Crystals that contain phosphorus: band gap, density and mean nearest-neighbour distance

Below, 9 crystals that contain phosphorus are compared by their band gap, density and mean nearest-neighbour distance. Every entry is a calculated result, obtained with MS2 in GPAW 26.7.0.

\begin{tabular}{lrrr}
\hline
crystal & band gap (eV) & density (g/cm³) & mean nearest-neighbour distance (Å) \\
\hline
GaB2P3 (I-4m2) & 0.93 & 3.6 & 2.0603 \\
YP (rock salt) & 0.00 & 4.4 & 2.8344 \\
LaP (rock salt) & 0.00 & 5.1 & 3.0209 \\
ScP (rock salt) & 0.00 & 3.4 & 2.6597 \\
GaP (NiAs type) & 0.00 & 4.9 & 2.5687 \\
Ga2AsP (P-4m2) & 1.48 & 4.7 & 2.4073 \\
In3BP4 (P-43m) & 0.67 & 4.7 & 2.2367 \\
Al3As2P (I-4m2) & 1.81 & 3.3 & 2.4213 \\
BP (R-3m) & 1.28 & 3.0 & 1.8636 \\
\hline
\end{tabular}

In general, the band gap falls as the mean nearest-neighbour distance rises, though not in every case. The tendency does not hold for Al3As2P and GaB2P3. Of the two, Al3As2P has the larger mean nearest-neighbour distance, at 2.4213 Å compared with 2.0603 Å. Its band gap, however, is larger: 1.81 eV compared with 0.93 eV.